Comparison of maximum zone-centre phonon frequency without LO shift, volume per atom and minimum optical phonon frequency across crystals that contain silicon

The table below lists the maximum zone-centre phonon frequency without LO shift, volume per atom and minimum optical phonon frequency of 9 crystals that contain silicon, all calculated with PBE in GPAW.

```
crystal  structure  max. phonon at Γ, no LO shift (cm⁻¹)  volume per atom (Å³)  min. optical phonon at Γ (cm⁻¹)
SiGe3        P-3m1                                 383.1                  23.0                               54
SiGe3          R3m                                 383.4                  23.0                               68
SiGe7         Pmm2                                 372.4                  23.5                               72
Si5Ge         Pmma                                 491.6                  21.0                               82
SiSnC2        P3m1                                 838.9                  13.4                               83
SrSi          Cmcm                                 334.2                  27.8                              107
Al2Si    CdI2 type                                 286.5                  15.7                              112
MoSi3C4       P3m1                                 818.1                  11.1                              115
Si3GeC2      I-4m2                                 717.1                  13.5                              118
```

On the whole, crystals with a larger volume per atom have a lower maximum zone-centre phonon frequency without LO shift, though the trend is not strict. One exception is SiGe3 (P-3m1) against Al2Si: SiGe3 (P-3m1) has the larger volume per atom (23.0 Å³ against 15.7 Å³), yet its maximum zone-centre phonon frequency without LO shift is higher, at 383.1 cm⁻¹ compared with 286.5 cm⁻¹. Taking only the 3 crystals that contain carbon, the mean volume per atom is 12.7 Å³. For the others it is 22.3 Å³. Of all the entries, SrSi comes out with the largest volume per atom (27.8 Å³) and MoSi3C4 with the smallest volume per atom (11.1 Å³).